Electron affinity, ionisation energy and band gap of films with (100) faces

The table lists the electron affinity, ionisation energy and band gap of 15 films with (100) faces, calculated with PBEsol in GPAW. These calculations were performed on structures that had already been relaxed at the r2SCAN level.

```
crystal        crystal structure    film  electron affinity (eV)  ionisation energy (eV)  band gap (eV)
CdSeO4(100)               Pmn2_1   9.9 Å                    5.65                     7.8            2.1
Zn2CdS3(100)              Cmc2_1   5.9 Å                    3.84                     6.5            2.6
Cd2Sn3O8(100)               C2/m  10.6 Å                    4.68                     6.3            1.7
PbHBrO(100)                 Pnma   7.3 Å                    3.44                     6.2            2.8
Li2GeO3(100)              Cmc2_1  14.5 Å                    2.31                     6.1            3.8
ZrHfS4(100)                I-4m2  10.1 Å                    5.21                     6.1            0.9
InTlS2(100)               I4/mcm   3.9 Å                    4.14                     5.6            1.4
Cd3TeSeS(100)               Imm2   8.7 Å                    4.28                     5.5            1.2
AlGa4P5(100)                Imm2   7.8 Å                    4.22                     5.5            1.3
GaAlAs2(100)              Pmn2_1   4.0 Å                    3.57                     5.4            1.8
AlInAsP(100)              Pmn2_1   8.2 Å                    3.94                     5.3            1.4
Cd2TeSe(100)              P4/nmm   8.3 Å                    3.88                     4.9            1.0
RbKS3(100)                Cmc2_1  14.7 Å                    3.27                     4.6            1.3
Sn3TeSe2(100)               Immm   8.7 Å                    3.83                     4.3            0.5
KCdSb(100)                P4/nmm  14.4 Å                    2.92                     3.2            0.3
```

The band gap and the ionisation energy largely increase together: the higher the ionisation energy, the larger the band gap in most cases. One deviation is found for ZrHfS4(100) and AlInAsP(100). The ionisation energy is 6.1 eV for ZrHfS4(100) and 5.3 eV for AlInAsP(100), while the band gap is 0.9 eV and 1.4 eV, so the band gap of ZrHfS4(100) is smaller despite its higher ionisation energy. The band gap ranges from 0.3 eV for KCdSb(100) to 3.8 eV for Li2GeO3(100).